The following table contains 14 indium-doped crystals. For each, the change in volume per atom and distance to the site's neighbours were computed with LDA in the unnamed code.

| crystal | crystal structure | defect | change in volume (%) | mean distance to neighbours (Å) |
|---|---|---|---|---|
| CdPbTe2 | R-3m | In-doped, cell of 28 atoms | -1.1 | 3.084 |
| SnPb2Se3 | P-1 | In-doped, cell of 24 atoms | -0.4 | 2.946 |
| MgSc4Al2Cd | R-3m | In-doped, cell of 32 atoms | 0.0 | 2.951 |
| Ti2Ag | I4/mmm | In-doped, cell of 27 atoms | 0.9 | 2.886 |
| Pt2SiGe | Pmc2_1 | In-doped, cell of 32 atoms | 1.1 | 2.729 |
| Co3Pd | Pmm2 | In-doped, cell of 32 atoms | 1.1 | 2.578 |
| SiGe9 | R3m | In-doped, cell of 40 atoms | 1.1 | 2.529 |
| Ti2Ga | P6_3/mmc | In-doped, cell of 36 atoms | 1.3 | 2.824 |
| BaSrNb2O6 | Fm-3m | In-doped, cell of 30 atoms | 1.4 | 2.088 |
| CaF2 | fluorite | In-doped, cell of 24 atoms | 1.6 | 2.363 |
| MoN | P6_3mc | In-doped, cell of 32 atoms | 1.7 | 2.277 |
| VZn3 | Cu3Au type | In-doped, cell of 32 atoms | 1.8 | 2.701 |
| RuSi | CsCl type | In-doped, cell of 32 atoms | 1.8 | 2.610 |
| GaCuGe2O6 | R3 | In-doped, cell of 40 atoms | 2.2 | 2.106 |

- A larger change in volume per atom mostly goes together with a smaller distance to the site's neighbours in this table.
- Not every pair follows the trend, however. In-doped VZn3 has a larger change in volume per atom than In-doped BaSrNb2O6, with 1.8 % compared with 1.4 %, but its distance to the site's neighbours of 2.701 Å is larger than the 2.088 Å of In-doped BaSrNb2O6.
- Of the crystals in the table, In-doped GaCuGe2O6 has the largest change in volume per atom at 2.2 %, and In-doped CdPbTe2 the smallest at -1.1 %.